Calculated volume per atom and lattice parameter c for 7 crystals of space group Pnnm (r2SCAN, GPAW). Unlike the other columns, the mean atomic mass follows from the formula alone.

| crystal | volume per atom (Å³) | mean atomic mass (u) | c (Å) |
|---|---|---|---|
| CrB4 | 7.30 | 19 | 2.85 |
| MgB2C2 | 9.21 | 14 | 2.77 |
| PtO2 | 10.69 | 76 | 3.15 |
| W2C | 12.43 | 127 | 3.02 |
| FeSe2 | 16.50 | 71 | 3.59 |
| PtGe2 | 17.71 | 113 | 2.97 |
| NiSb2 | 21.06 | 101 | 3.86 |

On the whole, crystals with a larger volume per atom also have a larger lattice parameter c, though not without exception. PtGe2 goes against this: its volume per atom is larger than that of PtO2 (17.71 Å³ against 10.69 Å³), yet its lattice parameter c of 2.97 Å is smaller than the 3.15 Å of PtO2. Range of lattice parameter c: from 2.77 Å for MgB2C2 up to 3.86 Å for NiSb2.